Calculated band gaps for crystals of space group R3m

I ran HSE06+D3(BJ) calculations in VASP on 9 crystals of space group R3m, and the table below collects their band gaps. Before these calculations, all structures were relaxed with r2SCAN. I took the mean atomic mass from the formula, not from the calculations.

```
crystal      band gap (eV)  mean atomic mass (u)
InGaZnO4             3.001                  44.8
Al7As6P              2.086                  47.8
Al2GaIn2P5           2.016                  50.8
Ga3In2P5             1.683                  59.4
Al3In2As3P2          1.608                  59.7
Ga3In2As4P           0.799                  76.9
AlIn4As3P2           0.909                  77.3
Ga3In2As5            0.594                  81.3
CdHgSeS              0.692                 106.0
```

InGaZnO4 has the largest band gap here (3.001 eV), while Ga3In2As5 has the smallest (0.594 eV). Crystals with a larger band gap mostly have a lower mean atomic mass, though not in every case. I note an exception in AlIn4As3P2 and Ga3In2As4P. The band gap is 0.909 eV for AlIn4As3P2 and 0.799 eV for Ga3In2As4P, and the mean atomic mass is 77.3 u and 76.9 u, so the mean atomic mass of AlIn4As3P2 is higher.